# Numerical experiment: volume per atom and entropy at 298 K of crystals that contain nickel

In this experiment 12 crystals that contain nickel were calculated with r2SCAN in VASP 6.6.1, and their volume per atom and entropy at 298 K are set out below.

```
crystal,volume per atom (Å³),entropy at 298 K (J/(K·mol of atoms))
InNiBi (half-Heusler),21.7,44.0
InNiSn (half-Heusler),19.6,38.2
K2NiCl4 (P4/mmm),28.4,36.6
NiGe2 (fluorite),15.3,33.0
Al2InNi3 (P-3m1),13.0,30.3
Ni2SiGe3 (Pn-3m),14.7,30.0
NiSiGe (half-Heusler),14.2,27.1
NiPt3Si8 (Pm-3m),15.3,25.9
Ni4Si5Ge3 (P-43m),13.9,25.6
NiIrSi4 (P4/mmm),14.1,22.9
Ni3PtSi8 (Pm-3m),13.8,22.7
Ni3IrSi8 (Pm-3m),13.5,21.4
```

On the whole, the entropy at 298 K is higher where the volume per atom is larger. NiIrSi4 and Al2InNi3 do not fit the pattern. With 14.1 Å³, NiIrSi4 has a larger volume per atom than Al2InNi3 with 13.0 Å³, yet the entropy at 298 K of NiIrSi4 (22.9 J/(K·mol of atoms)) is lower than that of Al2InNi3 (30.3 J/(K·mol of atoms)). Averaged over the 7 crystals that contain silicon, the entropy at 298 K is 25.1 J/(K·mol of atoms), against 36.4 J/(K·mol of atoms) for the others.